The table below lists the mean nearest-neighbour distance, surface energy and density of states near the Fermi level of 19 films with (110) faces, all calculated with PBEsol in the unnamed plane-wave code.

| crystal | crystal structure | film | mean nearest-neighbour distance (Å) | surface energy (J/m²) | DOS within 0.2 eV of the Fermi level (states/eV per atom) |
|---|---|---|---|---|---|
| NaAuPb(110) | Fmmm | 9.8 Å | 2.8841 | 0.49 | 0.30 |
| RuO2(110) | Pa-3 | 5.1 Å | 1.8787 | 1.95 | 0.62 |
| Ta3WMo2(110) | P4/mmm | 4.5 Å | 2.6445 | 3.05 | 1.20 |
| CoRu(110) | P4/mmm | 10.8 Å | 2.4700 | 3.21 | 1.60 |
| InPb4Te5(110) | I4/mmm | 9.6 Å | 3.1017 | 0.27 | 0.21 |
| Ti2N(110) | rutile | 10.4 Å | 2.0315 | 2.70 | 0.81 |
| Ni(110) | fcc | 8.6 Å | 2.3840 | 2.74 | 1.82 |
| TiAlRu2(110) | P4/mmm | 8.5 Å | 2.5602 | 2.66 | 0.69 |
| VRu(110) | CsCl type | 16.8 Å | 2.5206 | 2.60 | 1.39 |
| Li(110) | bcc | 9.7 Å | 2.9000 | 0.51 | 0.51 |
| YBi(110) | rock salt | 13.2 Å | 3.0779 | 1.05 | 0.27 |
| Y4HfN5(110) | I4/m | 16.0 Å | 2.2741 | 1.85 | 0.18 |
| Al2RhOs(110) | Heusler | 12.7 Å | 2.5578 | 2.61 | 0.55 |
| Pd(110) | fcc | 21.9 Å | 2.7118 | 2.11 | 2.15 |
| MoAs2(110) | C2/m | 12.1 Å | 2.5234 | 1.30 | 0.58 |
| IrO2(110) | rutile | 12.6 Å | 1.9498 | 1.71 | 0.60 |
| SrZn2Ag(110) | P4/mmm | 4.9 Å | 2.8017 | 0.49 | 0.57 |
| Th(110) | fcc | 8.8 Å | 3.3537 | 1.42 | 1.54 |
| AgAu5(110) | C2/m | 5.4 Å | 2.7168 | 1.27 | 0.26 |

Pd(110) has the highest density of states near the Fermi level in the table, at 2.15 states/eV per atom, while Y4HfN5(110) has the lowest density of states near the Fermi level, at 0.18 states/eV per atom. A higher density of states near the Fermi level tends to go with a higher surface energy, although not in every case. One exception is SrZn2Ag(110) against Y4HfN5(110): SrZn2Ag(110) has the higher density of states near the Fermi level (0.57 states/eV per atom against 0.18 states/eV per atom), yet its surface energy is lower, at 0.49 J/m² compared with 1.85 J/m².